The following table covers 15 crystals that contain aluminium. It shows their calculated elastic constant C33, elastic constant C12 and volume per atom, obtained with PET-OMAD-S in UPET.

```json
[
  {"crystal": "Al4CuRh (P4/mmm)", "C33 (GPa)": 212.3, "C12 (GPa)": 39, "volume per atom (Å³)": 16.22},
  {"crystal": "AlSn2N (P6_3/mmc)", "C33 (GPa)": 80.7, "C12 (GPa)": 51, "volume per atom (Å³)": 18.16},
  {"crystal": "YAl3Ga2N6 (P3m1)", "C33 (GPa)": 310.6, "C12 (GPa)": 109, "volume per atom (Å³)": 11.88},
  {"crystal": "Al2SbAs (P-4m2)", "C33 (GPa)": 86.1, "C12 (GPa)": 23, "volume per atom (Å³)": 25.90},
  {"crystal": "AlTl5Bi6 (I4/mmm)", "C33 (GPa)": 49.4, "C12 (GPa)": 46, "volume per atom (Å³)": 28.98},
  {"crystal": "YScAl2Ga4N8 (I-4m2)", "C33 (GPa)": 215.9, "C12 (GPa)": 105, "volume per atom (Å³)": 12.25},
  {"crystal": "ScAl2GaN4 (P3m1)", "C33 (GPa)": 289.9, "C12 (GPa)": 122, "volume per atom (Å³)": 11.59},
  {"crystal": "Zr2AlRh4Bi (R-3m)", "C33 (GPa)": 168.4, "C12 (GPa)": 147, "volume per atom (Å³)": 16.72},
  {"crystal": "AlB2SbP2 (I-4m2)", "C33 (GPa)": 200.4, "C12 (GPa)": 37, "volume per atom (Å³)": 16.31},
  {"crystal": "Al2Ga2SbAs3 (P-4m2)", "C33 (GPa)": 90.3, "C12 (GPa)": 24, "volume per atom (Å³)": 24.30},
  {"crystal": "Al4Cu (I4/mmm)", "C33 (GPa)": 121.0, "C12 (GPa)": 59, "volume per atom (Å³)": 14.90},
  {"crystal": "AlBSb2 (R3m)", "C33 (GPa)": 161.5, "C12 (GPa)": 37, "volume per atom (Å³)": 23.14},
  {"crystal": "AlCd2AgSe4 (I-42m)", "C33 (GPa)": 64.8, "C12 (GPa)": 48, "volume per atom (Å³)": 26.06},
  {"crystal": "AlIn2N3 (P3m1)", "C33 (GPa)": 295.4, "C12 (GPa)": 102, "volume per atom (Å³)": 13.79},
  {"crystal": "TaAl3 (I4/mmm)", "C33 (GPa)": 269.3, "C12 (GPa)": 114, "volume per atom (Å³)": 15.58}
]
```

The volume per atom is largest for AlTl5Bi6 (28.98 Å³) and smallest for ScAl2GaN4 (11.59 Å³). The elastic constant C33 and the volume per atom tend to move in opposite directions. A crystal with a higher elastic constant C33 usually has a smaller volume per atom. AlB2SbP2 and Al4Cu go against this tendency. AlB2SbP2 has the higher elastic constant C33 of the two (200.4 GPa and 121.0 GPa), but its volume per atom of 16.31 Å³ is larger than that of Al4Cu, which is 14.90 Å³. It helps to look at a subset. Among the crystals, 5 contain nitrogen. Their mean volume per atom is 13.53 Å³, against 20.81 Å³ for the remaining ones.